The table lists the electron affinity, band gap and ionisation energy of 16 films that contain oxygen, calculated with WC in SIESTA 5.4.2. Geometries come from a separate, earlier relaxation with r2SCAN.

<table>
<tr><th>crystal</th><th>crystal structure</th><th>film</th><th>electron affinity (eV)</th><th>band gap (eV)</th><th>ionisation energy (eV)</th></tr>
<tr><td>LaYO3(10-10)</td><td>R32</td><td>5.2 Å</td><td>1.25</td><td>2.57</td><td>3.8</td></tr>
<tr><td>YAlO3(11-20)</td><td>R-3c</td><td>5.3 Å</td><td>2.09</td><td>4.15</td><td>6.2</td></tr>
<tr><td>Ba2YNbO6(110)</td><td>Fm-3m</td><td>11.9 Å</td><td>2.18</td><td>2.84</td><td>5.0</td></tr>
<tr><td>SiO2(101)</td><td>P4_12_12</td><td>4.1 Å</td><td>2.28</td><td>5.94</td><td>8.2</td></tr>
<tr><td>ScTaO4(010)</td><td>P2/c</td><td>17.0 Å</td><td>2.79</td><td>3.95</td><td>6.7</td></tr>
<tr><td>MgZnO2(010)</td><td>Pmc2_1</td><td>5.6 Å</td><td>3.04</td><td>2.29</td><td>5.3</td></tr>
<tr><td>LiTaO3(11-20)</td><td>R3c</td><td>10.4 Å</td><td>3.26</td><td>3.45</td><td>6.7</td></tr>
<tr><td>ZrGeO4(001)</td><td>I4_1/a</td><td>7.9 Å</td><td>3.54</td><td>3.77</td><td>7.3</td></tr>
<tr><td>MgTi2O5(001)</td><td>Cmcm</td><td>15.0 Å</td><td>3.72</td><td>2.20</td><td>5.9</td></tr>
<tr><td>Li2TiO3(010)</td><td>C2/c</td><td>4.3 Å</td><td>3.75</td><td>2.13</td><td>5.9</td></tr>
<tr><td>Mg4ZnO5(100)</td><td>C2/m</td><td>17.2 Å</td><td>3.76</td><td>0.31</td><td>4.1</td></tr>
<tr><td>Al3GaO6(11-20)</td><td>R-3</td><td>9.8 Å</td><td>4.37</td><td>3.41</td><td>7.8</td></tr>
<tr><td>AlInO3(11-20)</td><td>R3c</td><td>7.7 Å</td><td>4.76</td><td>1.79</td><td>6.6</td></tr>
<tr><td>NbVO4(110)</td><td>I4_1md</td><td>4.7 Å</td><td>4.84</td><td>0.20</td><td>5.0</td></tr>
<tr><td>Sr2GaSbO6(100)</td><td>I4/m</td><td>11.0 Å</td><td>4.91</td><td>0.93</td><td>5.8</td></tr>
<tr><td>GaInO3(11-20)</td><td>R3c</td><td>7.9 Å</td><td>5.48</td><td>1.37</td><td>6.8</td></tr>
</table>

Crystals with a larger band gap tend to have a smaller electron affinity. One departure from this trend concerns ScTaO4(010) and LaYO3(10-10). Although the band gap of ScTaO4(010) is larger (3.95 eV versus 2.57 eV), its electron affinity is larger (2.79 eV versus 1.25 eV). Crystals that contain yttrium, 3 in number, average 1.84 eV in electron affinity, while the remainder average 3.88 eV. At the top of the electron affinity scale stands GaInO3(11-20) with 5.48 eV, at the bottom LaYO3(10-10) with 1.25 eV.